### The minimum direct gap and effective hole mass of crystals that contain gallium

For 12 crystals that contain gallium, the minimum direct gap and effective hole mass were calculated with PBE in CP2K, and the results are collected in the following table.

```json
[
  {"crystal": "ScGaAsN (P3m1)", "minimum direct gap (eV)": 1.284, "hole mass (mₑ)": 0.21},
  {"crystal": "AlGaO3 (R3m)", "minimum direct gap (eV)": 2.774, "hole mass (mₑ)": 0.80},
  {"crystal": "VGaSb4S10 (Cm)", "minimum direct gap (eV)": 0.749, "hole mass (mₑ)": 0.58},
  {"crystal": "AlGaO3 (Cm)", "minimum direct gap (eV)": 3.016, "hole mass (mₑ)": 4.03},
  {"crystal": "Al2GaSbAs2 (I-4m2)", "minimum direct gap (eV)": 0.743, "hole mass (mₑ)": 0.13},
  {"crystal": "YGaN2 (Cm)", "minimum direct gap (eV)": 1.856, "hole mass (mₑ)": 1.78},
  {"crystal": "ScGa2InO6 (R3)", "minimum direct gap (eV)": 2.597, "hole mass (mₑ)": 1.96},
  {"crystal": "LiGaS2 (R3m)", "minimum direct gap (eV)": 1.592, "hole mass (mₑ)": 0.63},
  {"crystal": "ScAlGa4N6 (P3m1)", "minimum direct gap (eV)": 2.197, "hole mass (mₑ)": 0.66},
  {"crystal": "ScGa3In4N8 (Pm)", "minimum direct gap (eV)": 0.437, "hole mass (mₑ)": 0.26},
  {"crystal": "Ga6Se7 (P2_1/m)", "minimum direct gap (eV)": 0.747, "hole mass (mₑ)": 0.65},
  {"crystal": "YAlGa4N6 (Cm)", "minimum direct gap (eV)": 2.055, "hole mass (mₑ)": 1.53}
]
```

As a rule, though not without exceptions, the crystals with the larger minimum direct gaps are also those with the larger effective hole masses. An exception is provided by ScGaAsN and Ga6Se7. The minimum direct gap is larger for ScGaAsN, at 1.284 eV compared with 0.747 eV, yet the effective hole mass of ScGaAsN is smaller, at 0.21 mₑ compared with 0.65 mₑ. The 3 crystals that contain oxygen have a mean minimum direct gap of 2.796 eV, while the mean for the remaining crystals is 1.296 eV. The values of the minimum direct gap extend from 0.437 eV, obtained for ScGa3In4N8, up to 3.016 eV, obtained for AlGaO3 (Cm).